We calculated the band gap, ionisation energy and electron affinity of 7 sheets that contain sulfur with rev-vdW-DF2, using CP2K 2026.2, and collect the values below. All crystals entered the calculations in structures previously relaxed with r2SCAN+D3(BJ).

```
crystal,form,band gap (eV),ionisation energy (eV),electron affinity (eV)
GaInSeS,2 layers,1.524,5.533,4.01
MoSeS,single layer,1.552,5.758,4.21
Ga3In3Se4S2,single layer,1.559,5.915,4.36
HfS2,2 layers,1.302,6.584,5.28
ZrHf3Se3S5,single layer,0.794,6.146,5.35
Hf4TiSnS12,2 layers,0.497,6.598,6.10
HfSn3S8,3 layers,0.783,6.989,6.21
```

HfSn3S8 reaches the highest ionisation energy in the table (6.989 eV), while GaInSeS has the lowest (5.533 eV). As the ionisation energy grows, the electron affinity tends to grow with it, though not in every case. Compare HfS2 and ZrHf3Se3S5: the ionisation energy is 6.584 eV for HfS2 and 6.146 eV for ZrHf3Se3S5, while the electron affinity is 5.28 eV and 5.35 eV. Against the tendency, the electron affinity of HfS2 is smaller. Among the 4 crystals that contain selenium, the ionisation energy averages 5.838 eV. Outside this group the average is 6.724 eV.